Maximum atomic spin moment, degree of spin polarisation near the Fermi level and density of states near the Fermi level of crystals that contain barium

The table below lists 7 crystals that contain barium. For each crystal it gives the maximum atomic spin moment, degree of spin polarisation near the Fermi level and density of states near the Fermi level. All values were calculated with WC in FLEUR. The crystal structures were relaxed before these calculations. This was done with another method, PBE.

```
crystal           structure  max. spin moment of an atom (μB)  degree of spin polarisation (%)  DOS within 0.2 eV of the Fermi level (states/eV per atom)
BaRuO3     cubic perovskite                             1.039                             3.08                                                       0.58
Ba2TaRuO6             Fm-3m                             0.689                            81.99                                                       0.36
Ba2LaIrO6             Fm-3m                             0.979                            74.64                                                       0.39
Ba2TaRuO6            P4/mmm                             0.717                            32.87                                                       0.30
Ba2ZnOsO6             Fm-3m                             1.007                            87.71                                                       0.48
Ba2CdOsO6             Fm-3m                             1.033                            95.51                                                       0.50
Ba2CaOsO6             Fm-3m                             0.945                            71.95                                                       0.51
```

- Which crystal has the largest maximum atomic spin moment? The answer is BaRuO3, with 1.039 μB. The smallest maximum atomic spin moment is found for Ba2TaRuO6 (Fm-3m), with 0.689 μB.
- A pattern appears when we sort by maximum atomic spin moment. As the maximum atomic spin moment becomes larger, the density of states near the Fermi level mostly becomes higher. Some crystals may break the pattern.
- The trend has exceptions, and Ba2ZnOsO6 and Ba2CaOsO6 are one example. Ba2ZnOsO6 has a larger maximum atomic spin moment than Ba2CaOsO6 (1.007 μB versus 0.945 μB). Still, the density of states near the Fermi level of Ba2ZnOsO6 is lower (0.48 states/eV per atom versus 0.51 states/eV per atom).
- Take the 3 crystals that contain ruthenium. Their maximum atomic spin moment averages 0.815 μB. The other crystals average 0.991 μB.